The table lists the density of states near the Fermi level and minimum optical phonon frequency of 7 crystals that contain indium, calculated with optB88-vdW in CP2K 2026.2.

| crystal | structure | DOS within 0.2 eV of the Fermi level (states/eV per atom) | min. optical phonon at Γ (cm⁻¹) |
|---|---|---|---|
| InPbAsI2 | P-6m2 | 0.1 | -107.5 |
| InBSb2 | R3m | 0.2 | 38.4 |
| In2Te3 | R-3m | 0.3 | -29.5 |
| In4P3Cl3 | P-1 | 0.4 | 26.1 |
| AlIn | R-3m | 0.5 | 38.1 |
| InSnPBr | R3m | 0.5 | 64.2 |
| La3InN | Pm-3m | 0.5 | 79.7 |

The minimum optical phonon frequency mostly rises with the density of states near the Fermi level: a higher density of states near the Fermi level tends to mean a higher minimum optical phonon frequency. In4P3Cl3 and InBSb2 run against this: In4P3Cl3 has the higher density of states near the Fermi level (0.4 states/eV per atom against 0.2 states/eV per atom), yet its minimum optical phonon frequency is lower (26.1 cm⁻¹ against 38.4 cm⁻¹).

In this table a negative frequency stands for an imaginary one, which means the structure is not stable in this form.